The following table summarises minimum direct gaps for 7 crystals that contain zirconium. The values were computed in GPAW at the HSE06@PBE level. Prior to these calculations, the structures had been relaxed with PBE. Unlike the other values, the mean atomic mass was not calculated but taken from the formula. Some of the crystals considered exist only on paper. Calculations of this kind do not settle whether all of them can be made.

| crystal | structure | minimum direct gap (eV) | mean atomic mass (u) |
|---|---|---|---|
| ZrSnO4 | Pc | 4.6 | 45.66 |
| Rb2ZrF6 | P-3m1 | 9.5 | 41.79 |
| ZrHfSiGeO8 | I-4 | 6.3 | 41.54 |
| ZrS2 | I4_1/amd | 1.9 | 51.78 |
| ZrCdB2O6 | R-3 | 6.1 | 32.12 |
| Zr2Pt2SiGe | R3m | 2.1 | 112.22 |
| Ba3Zr2HfO9 | P-3m1 | 5.3 | 61.13 |

The minimum direct gap is largest for Rb2ZrF6, with 9.5 eV, and smallest for ZrS2, with 1.9 eV. On the whole, the mean atomic mass is lower where the minimum direct gap is larger, although the tendency is not strict. One departure from this is found for Rb2ZrF6 compared with ZrCdB2O6. The minimum direct gap is larger for Rb2ZrF6 (9.5 eV against 6.1 eV), but the mean atomic mass is higher (41.79 u against 32.12 u).